**Product of resistivity and mean free path, Debye temperature and shear modulus across crystals that contain iridium**

We now look at 9 crystals that contain iridium. Their product of resistivity and mean free path, Debye temperature and shear modulus, as given below, come from PBEsol calculations carried out in VASP.

```
crystal       structure  resistivity × mean free path (×10⁻¹⁶ Ω m²)  elastic Debye temperature (K)  shear modulus (GPa)
CuIr2            I4/mcm                                       8.296                         242.57                   54
CaIr2       cubic Laves                                      12.158                         291.25                   69
Ir2Sb      antifluorite                                      10.556                         269.39                   69
Al3NiPtIr          P4mm                                      12.714                         370.32                   76
AlCuIr             P3m1                                      10.294                         372.78                   82
AlIrMo2          P4/mmm                                      16.612                         417.78                  110
AlCo2Ir          P4/mmm                                       6.931                         468.22                  122
NiIrRu2           P-6m2                                       5.708                         453.76                  149
IrMo               Pmma                                       6.680                         465.43                  194
```

Crystals with a higher Debye temperature mostly have a higher shear modulus as well, although this is a tendency rather than a strict rule. Compare AlCo2Ir with NiIrRu2. Although the Debye temperature of AlCo2Ir (468.22 K) is higher than that of NiIrRu2 (453.76 K), the shear modulus of AlCo2Ir (122 GPa) is lower than that of NiIrRu2 (149 GPa). The Debye temperature ranges from 242.57 K for CuIr2 up to 468.22 K for AlCo2Ir. AlCo2Ir and IrMo have nearly the same Debye temperature (468.22 K and 465.43 K), yet their values of shear modulus differ clearly: 122 GPa against 194 GPa.